Using UPET with PET-OMAD-S, outward shift of the neighbours, maximum shift of a host atom and defect formation energy were calculated for 13 silicon vacancies. The table gives the results.

```
crystal      crystal structure                                                      defect  mean outward shift of neighbours (Å)  max. shift of a host atom (Å)  defect formation energy (eV)
NbSi2C3                   P3m1                  Si vacancy (site 2 of 2), cell of 23 atoms                                   0.2                          0.241                          6.14
ZrCuSiP                 P4/nmm                                Si vacancy, cell of 31 atoms                                   0.0                          0.047                          2.18
CoSi2                 fluorite                                Si vacancy, cell of 23 atoms                                   0.0                          0.008                          2.78
TiNiSi4                   R-3m                  Si vacancy (7-fold site), cell of 23 atoms                                   0.0                          0.095                          1.94
TaWSi4                    C2/m   Si vacancy (next to 5 Si, 2 Ta and 3 W), cell of 35 atoms                                   0.0                          0.126                          2.55
Zr2TaCo2Si3             Cmc2_1                  Si vacancy (site 3 of 3), cell of 47 atoms                                   0.0                          0.176                          3.99
HfPtSi2                 Pmc2_1  Si vacancy (next to 4 Hf, 2 Pt and 4 Si), cell of 31 atoms                                   0.0                          0.072                          2.39
Si3Ge                       Pm                  Si vacancy (site 1 of 9), cell of 23 atoms                                  −0.2                          0.595                          3.01
Si3Ge4Sn                 P-43m                                Si vacancy, cell of 31 atoms                                  −0.3                          0.487                          1.72
SiGe7                       R3                                Si vacancy, cell of 31 atoms                                  −0.4                          1.087                          0.89
Si2GeSnC2                 P3m1                 Si vacancy (next to 4 Ge), cell of 35 atoms                                  −0.4                          0.448                         −0.43
SiSn                       R3m        Si vacancy (next to 1 Si and 3 Sn), cell of 31 atoms                                  −0.4                          0.551                          1.67
Si5Ge6C                   P3m1                  Si vacancy (site 5 of 5), cell of 35 atoms                                  −0.4                          0.474                          2.93
```

Of all entries, the Si vacancy in SiGe7 has the largest maximum shift of a host atom (1.087 Å) and the Si vacancy in CoSi2 the smallest (0.008 Å). The outward shift of the neighbours mostly runs against the maximum shift of a host atom here, with some exceptions.

Compare the Si vacancy in NbSi2C3 with the Si vacancy in ZrCuSiP. The maximum shift of a host atom of the Si vacancy in NbSi2C3 is 0.241 Å, that of the Si vacancy in ZrCuSiP 0.047 Å, and yet the outward shift of the neighbours of the Si vacancy in NbSi2C3 (0.2 Å) is larger than that of the Si vacancy in ZrCuSiP (0.0 Å). The Si vacancy in Si3Ge is a further exception: its maximum shift of a host atom of 0.595 Å is larger than the 0.448 Å of the Si vacancy in Si2GeSnC2, yet its outward shift of the neighbours, −0.2 Å, is larger than that of the Si vacancy in Si2GeSnC2 (−0.4 Å). Mean maximum shift of a host atom: 0.618 Å for the 5 crystals that contain germanium, 0.165 Å for all others. For these neutral defects, energies are taken with atoms exchanged with the pure elements.